# Crystals that contain strontium: band gap and maximum zone-centre phonon frequency without LO shift

For 9 crystals that contain strontium, the table gives the band gap and maximum zone-centre phonon frequency without LO shift that VASP yields at the r2SCAN level.

\begin{tabular}{lrr}
\hline
crystal & band gap (eV) & max. phonon at Γ, no LO shift (cm⁻¹) \\
\hline
SrBr2 (rutile) & 5.1 & 145.92 \\
SrCN2 (R-3m) & 3.5 & 2071.47 \\
SrSe (rock salt) & 2.7 & 135.95 \\
Sr2NCl (R-3m) & 2.2 & 394.09 \\
Sr3As2 (Fdd2) & 1.2 & 171.99 \\
SrMnO3 (P6\_3/mmc) & 1.1 & 713.16 \\
SrTiGaIr (F-43m) & 0.6 & 216.97 \\
SrPd2 (cubic Laves) & 0.0 & 211.33 \\
Sr2Ti2Sb2OF2 (I4/mmm) & 0.0 & 472.95 \\
\hline
\end{tabular}

Across the table, the maximum zone-centre phonon frequency without LO shift gives no clear guide to the band gap.